Here are calculated values for 10 crystals that contain boron, covering Poisson's ratio, bulk modulus and elastic constant C33, obtained with PET-OMat-S using UPET 0.3.1.

```
crystal    structure  Poisson's ratio  bulk modulus (GPa)  C33 (GPa)
Al2GaB2N5        R3m             0.29              222.87      591.8
Al2InB5N8      I-4m2             0.27              242.03      471.3
Ta2NbB2       P4/mbm             0.24              251.92      430.2
CrFe4SiB2     I4/mcm             0.26              199.11      292.6
AlBP2            R3m             0.23              104.32      272.5
Ga3B2P5          R3m             0.23               98.75      234.9
B2SbP          P-4m2             0.17              118.68      220.4
ScBO3           R-3c             0.29              157.64      193.9
InB6Sb7          R3m             0.37               64.62       84.2
GaB3SbN3         R3m             0.29               75.04       49.1
```

On the whole, a higher elastic constant C33 goes along with a higher bulk modulus in this set. This does not hold for Al2GaB2N5 and Ta2NbB2: the elastic constant C33 of Al2GaB2N5 is higher (591.8 GPa compared with 430.2 GPa), but its bulk modulus is lower, 222.87 GPa against 251.92 GPa. The bulk modulus spans from 64.62 GPa for InB6Sb7 up to 251.92 GPa for Ta2NbB2.